# Crystals of space group Cmmm that contain cobalt: calculated density of states near the Fermi level, net spin moment per atom, Fermi velocity and degree of spin polarisation near the Fermi level

For 10 crystals of space group Cmmm that contain cobalt we collect here the density of states near the Fermi level, net spin moment per atom, Fermi velocity and degree of spin polarisation near the Fermi level, obtained from calculations with PBE in SIESTA.

\begin{tabular}{lrrrr}
\hline
crystal & DOS within 0.2 eV of the Fermi level (states/eV per atom) & net moment per atom (μB) & mean Fermi velocity (×10⁵ m/s) & degree of spin polarisation (\%) \\
\hline
FeCo & 0.807 & 2.223 & 3.8 & 63.51 \\
Co2NiPt & 1.133 & 1.151 & 3.1 & 72.93 \\
Fe2CoCu & 0.792 & 1.721 & 3.2 & 54.84 \\
Co2PtRh & 1.307 & 1.233 & 3.1 & 51.27 \\
Fe2CoPd & 0.897 & 1.902 & 3.0 & 67.91 \\
Fe2CoNi & 0.909 & 1.872 & 3.0 & 64.27 \\
CoRu & 1.603 & 1.221 & 3.3 & 18.40 \\
Fe2CoPt & 0.951 & 1.901 & 3.0 & 66.47 \\
Co3Rh & 1.294 & 1.483 & 2.8 & 59.55 \\
Fe3Co & 0.593 & 2.359 & 4.0 & 28.52 \\
\hline
\end{tabular}

There is a general tendency for the density of states near the Fermi level to be lower where the net spin moment per atom is larger. One exception is Co2PtRh: its net spin moment per atom of 1.233 μB is larger than that of Co2NiPt (1.151 μB), but its density of states near the Fermi level, 1.307 states/eV per atom, is higher than the 1.133 states/eV per atom of Co2NiPt.